Table of volume per atom and density for crystals that contain silicon

What follows is a table of volume per atom and density for 16 crystals that contain silicon, computed with r2SCAN in VASP 6.6.1. Unlike the other columns, the mean atomic mass is simply worked out from the formula and is not a computed result.

| crystal | structure | volume per atom (Å³) | mean atomic mass (u) | density (g/cm³) |
|---|---|---|---|---|
| CaLi2SiO4 | I-42m | 10.22 | 18 | 2.97 |
| Sc2Si2O7 | C2/m | 11.57 | 23 | 3.37 |
| Si7Ge | P-4m2 | 20.40 | 34 | 2.74 |
| HfSi2O6 | C2 | 15.22 | 37 | 4.01 |
| Ni3Si2Ge | Pmm2 | 11.89 | 51 | 7.10 |
| Al2Co4SiGe3 | Cm | 12.87 | 54 | 6.91 |
| ZrTiSi2Ge2 | F222 | 16.19 | 57 | 5.82 |
| NiPtSi4 | P4/mmm | 14.52 | 61 | 6.98 |
| Si5Sn3 | R3 | 22.84 | 62 | 4.51 |
| ZrCuSiAs | P4/nmm | 16.19 | 64 | 6.61 |
| Nb4Co4SiGe3 | P-43m | 15.03 | 71 | 7.86 |
| CoPdPtSi3 | P4mm | 12.87 | 74 | 9.56 |
| VW2Si4Ge2 | C2/m | 13.71 | 75 | 9.10 |
| W2Mo2Si5Ge3 | Pm | 14.02 | 76 | 9.06 |
| Ni3Pt2Si3Ge2 | P3m1 | 15.19 | 80 | 8.70 |
| Pd2Pt2Si3Ge | Pm | 15.31 | 95 | 10.30 |

The density is highest for Pd2Pt2Si3Ge (10.30 g/cm³) and lowest for Si7Ge (2.74 g/cm³). There is a tendency for a higher density to go with a higher mean atomic mass. It is a tendency, not a strict rule. An example that does not fit is Ni3Si2Ge, whose density of 7.10 g/cm³ is higher than the 4.51 g/cm³ of Si5Sn3, while its mean atomic mass, at 51 u, is lower than the 62 u of Si5Sn3. It may look odd that Si5Sn3 is less dense than Ni3Si2Ge when its atoms are heavier. The explanation is that they take up more room, 22.84 Å³ per atom against 11.89 Å³. Density is mean atomic mass over volume per atom, so the extra volume more than makes up for the extra mass. Likewise, CoPdPtSi3 has a higher density than Ni3Pt2Si3Ge2 (9.56 g/cm³ and 8.70 g/cm³), but the mean atomic mass of CoPdPtSi3 is lower than that of Ni3Pt2Si3Ge2, with 74 u against 80 u. Ni3Pt2Si3Ge2 has the heavier atoms, yet it is the less dense of the two. That is because its volume per atom is larger: 15.19 Å³ for Ni3Pt2Si3Ge2 compared with 12.87 Å³ for CoPdPtSi3. Since density is mean atomic mass divided by volume per atom, this is enough to account for it. If you separate out the 3 crystals that contain oxygen, their mean density is 3.45 g/cm³, compared with 7.33 g/cm³ for the rest.